# Computed static permittivity, refractive index and band gap of crystals that contain beryllium

Let's start with the table. It holds the static permittivity, refractive index and band gap of 10 crystals that contain beryllium, all computed with PBE+D3(BJ) in VASP 6.6.1.

```json
[
  {"crystal": "Be2BrCl3 (Cm)", "static relative permittivity": 3.71, "long-wavelength refractive index": 1.66, "band gap (eV)": 6.1},
  {"crystal": "BeBrCl (Pbam)", "static relative permittivity": 3.80, "long-wavelength refractive index": 1.69, "band gap (eV)": 5.7},
  {"crystal": "Be2Br3Cl (Cm)", "static relative permittivity": 3.95, "long-wavelength refractive index": 1.73, "band gap (eV)": 5.5},
  {"crystal": "Be2IBr3 (Cm)", "static relative permittivity": 4.24, "long-wavelength refractive index": 1.81, "band gap (eV)": 4.9},
  {"crystal": "BeIBr (Ima2)", "static relative permittivity": 4.43, "long-wavelength refractive index": 1.86, "band gap (eV)": 4.5},
  {"crystal": "Be4I5Br3 (P1)", "static relative permittivity": 4.55, "long-wavelength refractive index": 1.89, "band gap (eV)": 4.2},
  {"crystal": "Be2I3Br (Cm)", "static relative permittivity": 4.65, "long-wavelength refractive index": 1.92, "band gap (eV)": 4.1},
  {"crystal": "BeSe (zinc blende)", "static relative permittivity": 7.60, "long-wavelength refractive index": 2.46, "band gap (eV)": 2.6},
  {"crystal": "Be2PI (P3m1)", "static relative permittivity": 8.87, "long-wavelength refractive index": 2.55, "band gap (eV)": 1.5},
  {"crystal": "Be2AsI (P3m1)", "static relative permittivity": 9.15, "long-wavelength refractive index": 2.58, "band gap (eV)": 1.2}
]
```

The ranking by static permittivity and the ranking by band gap are mirror images here: first by one is last by the other, all the way through. A quick split helps here: the 7 crystals that contain bromine come to 5.0 eV in mean band gap, the others to 1.8 eV. The band gap is largest for Be2BrCl3 (6.1 eV) and smallest for Be2AsI (1.2 eV). With PBE+D3(BJ), calculated band gaps usually come out smaller than the measured values.